# Results for crystals of space group Pm-3: volume per atom and density

Listed in the table are the volume per atom and density of 6 crystals of space group Pm-3, computed with HISS using the unnamed code. Unlike the other columns, the mean atomic mass needs no calculation of this kind, since it is fixed by the formula.

| crystal | volume per atom (Å³) | density (g/cm³) | mean atomic mass (u) |
|---|---|---|---|
| Nb6CoRh | 16.3 | 9.16 | 89.91 |
| V6SnPb | 14.9 | 8.82 | 78.95 |
| V6SnSb | 14.5 | 7.84 | 68.27 |
| V6AlSn | 13.9 | 6.74 | 56.42 |
| V6GeSn | 13.8 | 7.46 | 62.12 |
| V6SiSn | 13.6 | 6.91 | 56.56 |

At one end of the range is Nb6CoRh, whose volume per atom is largest in the table at 16.3 Å³, and at the other end is V6SiSn, whose volume per atom is smallest, at 13.6 Å³. A higher mean atomic mass and a larger volume per atom tend to go together in these crystals, even if not every crystal fits the pattern. Not every pair follows this pattern. Compare V6GeSn and V6AlSn: V6GeSn has the higher mean atomic mass, 62.12 u to 56.42 u, and still its volume per atom, 13.8 Å³, is smaller than the 13.9 Å³ of V6AlSn.